For 8 crystals of three elements, the bulk modulus, transverse speed of sound, elastic constant C44 and longitudinal speed of sound were calculated with PET-MAD-S 1.6. The calculations were performed with UPET 0.3.1, and the results are collected in the table.

```
crystal	bulk modulus (GPa)	transverse speed of sound (km/s)	C44 (GPa)	longitudinal speed of sound (km/s)
PdSnH6 (R-3)	29.67	2.00	15	3.520
TlPt5Pb (P4/mmm)	145.26	1.43	37	3.303
InB2P3 (R3)	92.06	3.79	54	6.513
Zn2TeSe (P3m1)	52.60	2.19	22	4.002
Hf4SiC3 (P6_3/mmc)	183.63	3.26	143	5.489
RuMoGe (P-6m2)	199.89	2.83	65	5.492
Al2AsP (P-4m2)	72.53	3.78	57	6.555
MgCuP (P4/nmm)	93.56	3.29	62	5.967
```

The elastic constant C44 is highest for Hf4SiC3 (143 GPa) and lowest for PdSnH6 (15 GPa). The bulk moduli and elastic constants C44 in the table are broadly correlated: crystals with a higher bulk modulus mostly show a higher elastic constant C44. One deviation from the trend is found when TlPt5Pb is compared with Al2AsP: with a higher bulk modulus (145.26 GPa against 72.53 GPa), TlPt5Pb nevertheless has an elastic constant C44 that is lower (37 GPa against 57 GPa).